### Band gaps across crystals that contain aluminium

The table lists the band gaps of 6 crystals that contain aluminium, calculated with HSE06@PBE in GPAW 26.7.0. Structure relaxation was done separately, with PBE. Mean atomic masses are taken from the formula and were not calculated.

```
crystal             mean atomic mass (u)  band gap (eV)
AlGa3As3P (Amm2)                      61          1.435
AlGa2In3P6 (P31m)                     58          1.554
Al4BiSb2As (I-42m)                    79          1.262
YAlN2 (Ima2)                          36          2.567
SrHfAl2O6 (R32)                       42          5.494
AlPO4 (I-4)                           20          7.462
```

Crystals with a higher mean atomic mass mostly have a smaller band gap. One exception: SrHfAl2O6 has a higher mean atomic mass than YAlN2 (42 u against 36 u), while its band gap is larger (5.494 eV against 2.567 eV).

That a crystal appears here does not mean it can be made. Some exist only on paper, and these calculations do not decide the question.